Crystals that contain lanthanum: minimum optical phonon frequencies

Listed below are 14 crystals that contain lanthanum together with their minimum optical phonon frequencies, as obtained from calculations with SevenNet-0 in SevenNet. The mean atomic mass in the table is not a calculated result but follows directly from the chemical formula.

<table>
<tr><th>crystal</th><th>structure</th><th>mean atomic mass (u)</th><th>min. optical phonon at Γ (cm⁻¹)</th></tr>
<tr><td>La2ZrPbO6</td><td>R32</td><td>67</td><td>-226</td></tr>
<tr><td>LaHfNO2</td><td>Pmma</td><td>73</td><td>-209</td></tr>
<tr><td>LiLaSn2O6</td><td>I-42m</td><td>48</td><td>-179</td></tr>
<tr><td>LaMgInO4</td><td>I4mm</td><td>49</td><td>-178</td></tr>
<tr><td>La2ZrCuS6</td><td>Fm-3m</td><td>62</td><td>-166</td></tr>
<tr><td>NaLaSn2O6</td><td>I-42m</td><td>50</td><td>-142</td></tr>
<tr><td>NaCa2LaTi4O12</td><td>P-42m</td><td>31</td><td>-123</td></tr>
<tr><td>LaDyAl2O6</td><td>R32</td><td>45</td><td>-96</td></tr>
<tr><td>La2VCrO6</td><td>P4/mmm</td><td>48</td><td>-86</td></tr>
<tr><td>NaLaZr2O6</td><td>Amm2</td><td>44</td><td>-62</td></tr>
<tr><td>La2ScTiO6</td><td>R-3</td><td>47</td><td>-49</td></tr>
<tr><td>La2AsN</td><td>P4/nmm</td><td>92</td><td>-41</td></tr>
<tr><td>CaLa2Cu2O6</td><td>I4/mmm</td><td>49</td><td>29</td></tr>
<tr><td>LaRuSi</td><td>P4/nmm</td><td>89</td><td>61</td></tr>
</table>

The highest minimum optical phonon frequency in the table belongs to LaRuSi (61 cm⁻¹), whereas the lowest minimum optical phonon frequency is found for La2ZrPbO6 (-226 cm⁻¹). Within this set, the mean atomic mass shows no evident dependence on the minimum optical phonon frequency.

The phonon frequencies are listed in the table, where imaginary values are reported as negative numbers. Any such value implies that the structure is unstable in this configuration.